This table holds distance to the site's neighbours and density of states near the Fermi level for 13 bismuth-doped crystals, all calculated in VASP at the PBE level.

| crystal | crystal structure | defect | mean distance to neighbours (Å) | DOS within 0.4 eV of the Fermi level (states/eV per atom) |
|---|---|---|---|---|
| Cd3TeSe2 | P-3m1 | Bi-doped, cell of 24 atoms | 3.118 | 0.26 |
| MoN | P6_3/mmc | Bi-doped, cell of 32 atoms | 2.437 | 0.43 |
| IrRu3O8 | Cmmm | Bi-doped, cell of 24 atoms | 2.185 | 0.61 |
| Re2PbO6 | R-3m | Bi-doped, cell of 27 atoms | 2.291 | 0.35 |
| VO2 | P4_2/mnm | Bi-doped, cell of 24 atoms | 2.257 | 0.44 |
| TaWMoN3 | R3 | Bi-doped, +0.75% biaxial strain in the (0001) plane, cell of 24 atoms | 2.445 | 0.44 |
| HfTi2NbN4 | P3m1 | Bi-doped, cell of 32 atoms | 2.368 | 0.41 |
| TaNbVN3 | R3 | Bi-doped, cell of 24 atoms | 2.406 | 0.20 |
| Si2Ge2C | R3m | Bi-doped, cell of 30 atoms | 2.678 | 0.23 |
| La3Sn | Cu3Au type | Bi-doped, cell of 32 atoms | 3.599 | 1.22 |
| HfTiBN | R3m | Bi-doped, cell of 28 atoms | 2.502 | 0.32 |
| Zr4Pt3RuSi4 | Pm | Bi-doped, cell of 24 atoms | 2.864 | 0.48 |
| Si4GeSn3 | P-43m | Bi-doped, cell of 32 atoms | 2.772 | 0.12 |

Bi-doped La3Sn has the largest distance to the site's neighbours, 3.599 Å. Bi-doped IrRu3O8 has the smallest, 2.185 Å. Density of states near the Fermi level and distance to the site's neighbours show no clear relation in this table. Averaged over the 3 crystals that contain oxygen, distance to the site's neighbours is 2.244 Å. Over the remaining crystals it is 2.719 Å.